## The birefringence, elastic constant C33 and electronic permittivity of crystals of space group I4_1/amd

The table lists the birefringence, elastic constant C33 and electronic permittivity of 8 crystals of space group I4_1/amd, all calculated with PBE in VASP 6.6.1.

<table>
<tr><th>crystal</th><th>birefringence, extraordinary less ordinary index</th><th>C33 (GPa)</th><th>electronic relative permittivity</th></tr>
<tr><td>LaNO4</td><td>0.2018</td><td>329.11</td><td>3.8</td></tr>
<tr><td>YAsO4</td><td>0.1431</td><td>298.53</td><td>3.6</td></tr>
<tr><td>YPO4</td><td>0.1176</td><td>344.97</td><td>3.3</td></tr>
<tr><td>SiO2</td><td>0.0166</td><td>346.71</td><td>3.3</td></tr>
<tr><td>NaLuO2</td><td>0.0157</td><td>125.60</td><td>3.6</td></tr>
<tr><td>HfO2</td><td>−0.0223</td><td>224.71</td><td>4.1</td></tr>
<tr><td>ZrO2</td><td>−0.0477</td><td>210.25</td><td>4.4</td></tr>
<tr><td>TiO2</td><td>−0.1069</td><td>186.81</td><td>6.7</td></tr>
</table>

Of all entries, SiO2 shows the highest elastic constant C33 (346.71 GPa), while NaLuO2 shows the lowest (125.60 GPa). The table shows a tendency for the electronic permittivity to decrease as the elastic constant C33 increases. One exception involves HfO2 and NaLuO2. Although HfO2 has the higher elastic constant C33, with 224.71 GPa against 125.60 GPa, its electronic permittivity of 4.1 is higher than that of NaLuO2, 3.6.